**Table of mean nearest-neighbour distance and maximum atomic spin moment for crystals of space group Pnma**

We computed the mean nearest-neighbour distance and maximum atomic spin moment of 7 crystals of space group Pnma at the PBE level in VASP, and the table gathers the values.

| crystal | mean nearest-neighbour distance (Å) | max. spin moment of an atom (μB) |
|---|---|---|
| LiVAsO5 | 1.742 | 1.0 |
| MnO2 | 1.890 | 2.6 |
| Fe3C | 1.977 | 2.0 |
| GdScO3 | 2.143 | 6.8 |
| CoMoB | 2.179 | 0.0 |
| Co2Si | 2.304 | 0.4 |
| MnAs | 2.436 | 2.7 |

Comparing the maximum atomic spin moment with the mean nearest-neighbour distance, no clear trend emerges across these crystals. The 3 crystals that contain oxygen have a mean maximum atomic spin moment of 3.5 μB, compared with 1.3 μB for the rest. At the top end of the maximum atomic spin moment values sits GdScO3 with 6.8 μB. At the bottom end is CoMoB with 0.0 μB.